For 9 films with (001) faces that contain indium, the mean nearest-neighbour distance and surface energy were calculated at the SevenNet-0 level using SevenNet. The results are collected in the following table.

| crystal | crystal structure | film | mean nearest-neighbour distance (Å) | surface energy (J/m²) |
|---|---|---|---|---|
| TaInSe2S2(001) | P2_1/c | 6.3 Å | 2.40 | 0.012 |
| In2O3(001) | C2/m | 13.2 Å | 2.15 | 0.694 |
| InTe(001) | rock salt | 18.9 Å | 3.03 | 0.087 |
| AlInO3(001) | C2/m | 11.7 Å | 1.85 | 1.313 |
| LaInO3(001) | Pnma | 5.8 Å | 2.14 | 0.832 |
| InN(001) | rock salt | 16.3 Å | 2.29 | 0.249 |
| In2Ni3Bi2(001) | C2/m | 5.1 Å | 2.60 | 0.216 |
| In(001) | bcc | 9.5 Å | 3.25 | 0.289 |
| TaInO4(001) | P2/c | 10.3 Å | 1.96 | 1.130 |

The mean nearest-neighbour distance ranges from 1.85 Å for AlInO3(001) to 3.25 Å for In(001). Crystals with a larger mean nearest-neighbour distance tend to have a lower surface energy. The trend does not hold for every pair. In(001) has the larger mean nearest-neighbour distance (3.25 Å against 2.40 Å), yet its surface energy is higher than that of TaInSe2S2(001) (0.289 J/m² against 0.012 J/m²).